Table 1 lists the maximum zone-centre phonon frequency without LO shift, formation energy and minimum optical phonon frequency of 9 crystals that contain lanthanum. I calculated all values with MACE-MPA-0 in MACE 0.3.16.

\begin{tabular}{lrrrr}
\hline
crystal & structure & max. phonon at Γ, no LO shift (cm⁻¹) & formation energy (eV/atom) & min. optical phonon at Γ (cm⁻¹) \\
\hline
La3In & Cu3Au type & 87 & -0.31 & 40.30 \\
LaSc2S4Br & P4/mmm & 256 & -1.90 & 10.83 \\
La2PdPtSi4 & Amm2 & 343 & -0.79 & 40.37 \\
LaLu2TiO6 & P3m1 & 535 & -3.41 & -50.28 \\
LaTi2BiO6 & R32 & 547 & -2.77 & -94.41 \\
LaIn2BiO6 & P-3m1 & 580 & -2.09 & 40.95 \\
LaYCuO4 & Aem2 & 613 & -2.71 & -134.18 \\
La2ScAlO6 & I4/m & 697 & -3.55 & -121.02 \\
LaLuGa2O6 & P4/mmm & 763 & -2.63 & -260.76 \\
\hline
\end{tabular}

At 763 cm⁻¹, the maximum zone-centre phonon frequency without LO shift of LaLuGa2O6 is the highest in the table. The lowest maximum zone-centre phonon frequency without LO shift, 87 cm⁻¹, belongs to La3In. Crystals with a higher maximum zone-centre phonon frequency without LO shift tend to have a lower minimum optical phonon frequency, although the trend is not strict. The trend breaks down for LaIn2BiO6 relative to LaSc2S4Br. Its maximum zone-centre phonon frequency without LO shift is higher, at 580 cm⁻¹ against 256 cm⁻¹, but its minimum optical phonon frequency is higher, at 40.95 cm⁻¹ against 10.83 cm⁻¹. The 6 crystals that contain oxygen have a mean maximum zone-centre phonon frequency without LO shift of 622 cm⁻¹, compared with 229 cm⁻¹ for the remaining ones.

Negative values in the table of phonon frequencies stand for imaginary frequencies. Where they appear, the structure is not stable in the form considered here.